For 19 crystals of space group P6_3/mmc, we report the volume per atom and density as obtained from calculations with PBEsol, run in GPAW.

```json
[
  {"crystal": "Be2Ru", "volume per atom (Å³)": 9.4, "density (g/cm³)": 7.000},
  {"crystal": "MgAlAu2", "volume per atom (Å³)": 17.8, "density (g/cm³)": 10.394},
  {"crystal": "CaGa2", "volume per atom (Å³)": 20.7, "density (g/cm³)": 4.810},
  {"crystal": "BaZrTe3", "volume per atom (Å³)": 32.8, "density (g/cm³)": 6.189},
  {"crystal": "TiMn2", "volume per atom (Å³)": 12.2, "density (g/cm³)": 7.135},
  {"crystal": "Nb3C2", "volume per atom (Å³)": 13.0, "density (g/cm³)": 7.708},
  {"crystal": "Ir3Mo", "volume per atom (Å³)": 14.2, "density (g/cm³)": 19.676},
  {"crystal": "Nb2GaCo3", "volume per atom (Å³)": 12.9, "density (g/cm³)": 9.286},
  {"crystal": "ZrC", "volume per atom (Å³)": 15.0, "density (g/cm³)": 5.722},
  {"crystal": "KLiTe2", "volume per atom (Å³)": 33.8, "density (g/cm³)": 3.704},
  {"crystal": "LaRu3SiGe", "volume per atom (Å³)": 16.8, "density (g/cm³)": 8.956},
  {"crystal": "TiNi2Sb", "volume per atom (Å³)": 14.3, "density (g/cm³)": 8.351},
  {"crystal": "ScSb", "volume per atom (Å³)": 30.3, "density (g/cm³)": 4.569},
  {"crystal": "Na3As", "volume per atom (Å³)": 24.7, "density (g/cm³)": 2.417},
  {"crystal": "CaLiSn", "volume per atom (Å³)": 25.8, "density (g/cm³)": 3.560},
  {"crystal": "Mg3Au", "volume per atom (Å³)": 19.9, "density (g/cm³)": 5.642},
  {"crystal": "Ti2TaC2", "volume per atom (Å³)": 12.5, "density (g/cm³)": 7.998},
  {"crystal": "GaCuSe2", "volume per atom (Å³)": 22.5, "density (g/cm³)": 5.373},
  {"crystal": "Na2S", "volume per atom (Å³)": 20.0, "density (g/cm³)": 2.163}
]
```

The density ranges from 2.163 g/cm³ for Na2S up to 19.676 g/cm³ for Ir3Mo. The densities and volumes per atom in the table broadly move in opposite directions, so that a crystal with a higher density usually has a smaller volume per atom. One departure from this trend is MgAlAu2: its density of 10.394 g/cm³ is higher than that of Be2Ru (7.000 g/cm³), yet its volume per atom, 17.8 Å³, is larger than the 9.4 Å³ of Be2Ru. The higher density of MgAlAu2 despite its larger volume per atom comes down to atomic mass alone. Its atoms weigh 111 u on average, compared with 40 u for Be2Ru, and because density is mean atomic mass over volume per atom, the heavier atoms outweigh the extra room. The same kind of departure appears when BaZrTe3 is compared with Na2S. The density of BaZrTe3 is higher, at 6.189 g/cm³ versus 2.163 g/cm³, while its volume per atom is larger, at 32.8 Å³ versus 20.0 Å³. The atoms of BaZrTe3 are heavier on average than those of Na2S, at 122 u against 26 u. This is the entire reason why BaZrTe3 is the denser crystal even though its volume per atom is larger, because density is the mean atomic mass divided by the volume per atom.